### Calculated ionisation energy, band gap and electron affinity of films with (100) faces

For 9 films with (100) faces, the table reports the ionisation energy, band gap and electron affinity. All entries come from optB88-vdW calculations that we run in SIESTA. Before computing these values, we optimize the structures with r2SCAN.

| crystal | crystal structure | film | ionisation energy (eV) | band gap (eV) | electron affinity (eV) |
|---|---|---|---|---|---|
| Ge(100) | P4_32_12 | 8.9 Å, H-capped | 5.11 | 1.162 | 3.951 |
| AlGa2Sb3(100) | Imm2 | 6.5 Å | 4.73 | 0.175 | 4.558 |
| Sr2TiSnO6(100) | P4/mbm | 11.3 Å | 6.19 | 2.314 | 3.873 |
| AlIn2As3(100) | I-4m2 | 6.3 Å | 5.07 | 0.469 | 4.602 |
| LaZnSbO(100) | P4/nmm | 6.3 Å | 2.82 | 0.283 | 2.536 |
| LiC(100) | Immm | 10.9 Å | 6.10 | 3.297 | 2.805 |
| Mg2Cd2HgTeSe4(100) | C2 | 9.7 Å | 5.98 | 1.136 | 4.846 |
| AlGa4As5(100) | Imm2 | 6.0 Å | 5.18 | 0.408 | 4.769 |
| YClO(100) | P4/nmm | 5.8 Å | 6.07 | 3.845 | 2.224 |

Of all entries, YClO(100) shows the largest band gap, at 3.845 eV, while AlGa2Sb3(100) shows the smallest band gap, at 0.175 eV. A higher ionisation energy mostly goes with a larger band gap in this set. Sr2TiSnO6(100) and YClO(100) illustrate a departure: the ionisation energy is 6.19 eV for Sr2TiSnO6(100) and 6.07 eV for YClO(100), but the band gap of Sr2TiSnO6(100) (2.314 eV) is smaller than that of YClO(100) (3.845 eV). For the 3 entries that contain aluminium, the average band gap comes to 0.351 eV, while the remaining entries average 2.006 eV.